# Work function and density of states near the Fermi level across films with (001) faces

The table below lists the work function and density of states near the Fermi level of 8 films with (001) faces, all calculated with LDA in PySCF 2.15.1. The geometries were taken from an earlier relaxation with PBEsol.

```
crystal     crystal structure                     film  work function (eV)  DOS within 0.2 eV of the Fermi level (states/eV per atom)
In(001)                I4/mmm                   11.3 Å                4.24                                                       0.55
PdSe2(001)               Pa-3                    6.3 Å                5.14                                                       0.28
Ta(001)                   bcc                    4.9 Å                4.20                                                       0.76
Co(001)                     –  10 Å, Co at the surface                4.51                                                       1.17
Hf2Au(001)             I4/mmm                    5.8 Å                4.34                                                       2.08
HfN(001)            rock salt                    4.5 Å                3.12                                                       0.43
NbC(001)            rock salt                    6.7 Å                3.98                                                       0.39
HfC(001)            rock salt                    9.2 Å                4.78                                                       0.13
```

We could not find any clear connection between the work function and the density of states near the Fermi level in these crystals. The highest density of states near the Fermi level in the table belongs to Hf2Au(001) (2.08 states/eV per atom), and the lowest to HfC(001) (0.13 states/eV per atom).